Maximum gap near the Fermi level and maximum atomic spin moment for a set of point defects in crystals that contain oxygen

For 11 point defects in crystals that contain oxygen, the table shows the maximum gap near the Fermi level and maximum atomic spin moment. These were obtained from LAK calculations in VASP 6.6.1. The crystal structures had been relaxed with LDA before these calculations.

| crystal | crystal structure | defect | max. gap near the Fermi level (eV) | max. spin moment of an atom (μB) |
|---|---|---|---|---|
| Sr2MgWO6 | I4/m | Mg vacancy, cell of 39 atoms | 3.496 | 0.186 |
| ZrHfO4 | P-4m2 | Hf vacancy, +2.4% biaxial strain in the (001) plane, cell of 47 atoms | 3.552 | 0.619 |
| CaHf2O5 | Cmcm | N-doped, cell of 32 atoms | 3.042 | 0.577 |
| LaYTa2O8 | C2 | Y-on-Ta antisite (site 2 of 2), cell of 24 atoms | 3.900 | 0.482 |
| TaAlSi2O8 | I-4m2 | Si vacancy (site 2 of 2), cell of 23 atoms | 2.986 | 0.923 |
| MgSiO3 | C2/m | N-doped, cell of 30 atoms | 3.313 | 0.577 |
| Si3GeO8 | C2/m | Si vacancy (site 2 of 2), cell of 35 atoms | 4.949 | 0.409 |
| LuAlO3 | R32 | 16.7% P | 1.660 | 0.361 |
| KLiMnO2 | C2/m | Fe-doped, cell of 30 atoms | 1.129 | 4.332 |
| Ba3TiO5 | I4/mcm | Ba vacancy (10-fold site), cell of 35 atoms | 3.764 | 0.401 |
| Ta2O5 | Cmmm | 25% Zr | 2.786 | 0.217 |

Of all crystals in the table, the Si vacancy in Si3GeO8 has the largest maximum gap near the Fermi level, at 4.949 eV. The smallest maximum gap near the Fermi level belongs to Fe-doped KLiMnO2, at 1.129 eV. For these crystals, the maximum atomic spin moment and the maximum gap near the Fermi level appear unrelated.